### Maximum shift of a host atom and outward shift of the neighbours of point defects in crystals that contain silicon

We report the maximum shift of a host atom and outward shift of the neighbours of 17 point defects in crystals that contain silicon, calculated at the PBEsol level with VASP 6.6.1.

\begin{tabular}{lrrrr}
\hline
crystal & crystal structure & defect & max. shift of a host atom (Å) & mean outward shift of neighbours (Å) \\
\hline
Si9Ge & R3m & Si vacancy (site 5 of 9), cell of 29 atoms & 0.52 & -0.282 \\
Si7Ge & P-43m & Ge vacancy, cell of 31 atoms & 0.18 & -0.184 \\
Si5Ge2 & R3m & Si vacancy (site 6 of 10), cell of 41 atoms & 0.68 & -0.427 \\
TiSi2 & Fddd & Ti vacancy, cell of 35 atoms & 0.13 & -0.040 \\
HfSiO4 & Cmmm & O vacancy (next to 1 Hf and 2 Si), cell of 23 atoms & 0.35 & 0.319 \\
ZrSiC2 & R3m & Si-on-Zr antisite, cell of 28 atoms & 0.25 & -0.195 \\
Si3Sn & Pmn2\_1 & Si vacancy (next to 4 Si), cell of 31 atoms & 2.18 & -0.586 \\
NbSi3C4 & R3m & C vacancy (site 2 of 4), cell of 31 atoms & 0.18 & -0.149 \\
CoNiSi4 & P4/mmm & Si-on-Co antisite, −1\% biaxial strain in the (001) plane, cell of 24 atoms & 0.12 & 0.115 \\
SiO2 & I-4m2 & O vacancy (site 2 of 3), cell of 29 atoms & 0.20 & -0.177 \\
LaSi & Pnma & Si vacancy, cell of 31 atoms & 0.10 & 0.080 \\
BeSiP2 & R3m & Be vacancy, cell of 51 atoms & 0.12 & -0.119 \\
Si5GeN8 & F-43m & N vacancy (next to 4 Si), cell of 27 atoms & 0.06 & 0.010 \\
TaSiC2 & R3m & C-on-Si antisite, cell of 28 atoms & 0.34 & -0.270 \\
Pt2SiGe & Pmma & Si-on-Ge antisite, cell of 32 atoms & 0.06 & -0.055 \\
RuSi & P2\_13 & Si-on-Ru antisite, cell of 32 atoms & 0.19 & -0.002 \\
WSiGe & Cmmm & Si-on-W antisite (next to 4 Ge and 6 Si), cell of 36 atoms & 0.06 & 0.035 \\
\hline
\end{tabular}

As a general tendency, the outward shift of the neighbours is smaller in crystals whose maximum shift of a host atom is larger. An exception appears for the O vacancy in HfSiO4 and the Be vacancy in BeSiP2, where the O vacancy in HfSiO4 has the larger maximum shift of a host atom (0.35 Å against 0.12 Å) but a larger outward shift of the neighbours (0.319 Å against −0.119 Å).